This table covers 6 point defects in crystals that contain nickel. The outward shift of the neighbours and maximum shift of a host atom shown for each were calculated with PBE, with VASP as the code.

| crystal | crystal structure | defect | mean outward shift of neighbours (Å) | max. shift of a host atom (Å) |
|---|---|---|---|---|
| CoNiSi4 | R-3m | Ni-on-Co antisite, cell of 24 atoms | 0.03 | 0.028 |
| CoNiSi | half-Heusler | Ni-on-Co antisite, cell of 24 atoms | 0.04 | 0.039 |
| TiNiSn | half-Heusler | Sn-on-Ti antisite, cell of 24 atoms | 0.03 | 0.057 |
| MnNi3 | Cu3Au type | Ni vacancy, cell of 31 atoms | -0.02 | 0.070 |
| Al2NiCu | P4/mmm | Al vacancy, cell of 31 atoms | -0.04 | 0.160 |
| AlNiCu | Imm2 | Al vacancy, cell of 26 atoms | -0.04 | 0.258 |

The maximum shift of a host atom is largest for the Al vacancy in AlNiCu (0.258 Å) and smallest for the Ni-on-Co antisite in CoNiSi4 (0.028 Å). Broadly speaking, the crystals whose outward shift of the neighbours is larger are the ones whose maximum shift of a host atom is smaller. For the Ni-on-Co antisite in CoNiSi against the Ni-on-Co antisite in CoNiSi4 it works the other way: the larger outward shift of the neighbours belongs to the Ni-on-Co antisite in CoNiSi (0.04 Å against 0.03 Å), but the maximum shift of a host atom of the Ni-on-Co antisite in CoNiSi is larger (0.039 Å against 0.028 Å).